We report calculated ionisation energy and electron affinity for 9 films with (11-20) faces that contain sulfur. Calculations used PBE in the unnamed plane-wave code.

```
crystal	crystal structure	film	ionisation energy (eV)	electron affinity (eV)
NaBiS2(11-20)	R-3m	12.2 Å	4.88	3.2
YAuS2(11-20)	P3m1	11.0 Å	4.06	3.3
LiCuS(11-20)	P6_3/mmc	5.8 Å	5.30	3.4
Al2CS(11-20)	R3m	6.9 Å	4.83	3.7
Ga2S3(11-20)	R-3c	9.3 Å	6.33	5.6
Cd5SeS4(11-20)	R3m	6.3 Å	5.85	4.2
Zn2Hg2TeSe2S(11-20)	R3m	10.7 Å	5.41	4.6
Mg2Hg2SeS3(11-20)	R3m	10.5 Å	5.89	4.5
CdPbSeS(11-20)	R3m	10.6 Å	5.21	3.6
```

The electron affinity of Ga2S3(11-20), 5.6 eV, is the maximum of the set. The minimum, 3.2 eV, belongs to NaBiS2(11-20). A higher ionisation energy is mostly accompanied by a larger electron affinity. For LiCuS(11-20) and Al2CS(11-20) the trend does not hold: LiCuS(11-20) has the higher ionisation energy (5.30 eV, 4.83 eV for Al2CS(11-20)), and its electron affinity of 3.4 eV is smaller than the 3.7 eV of Al2CS(11-20).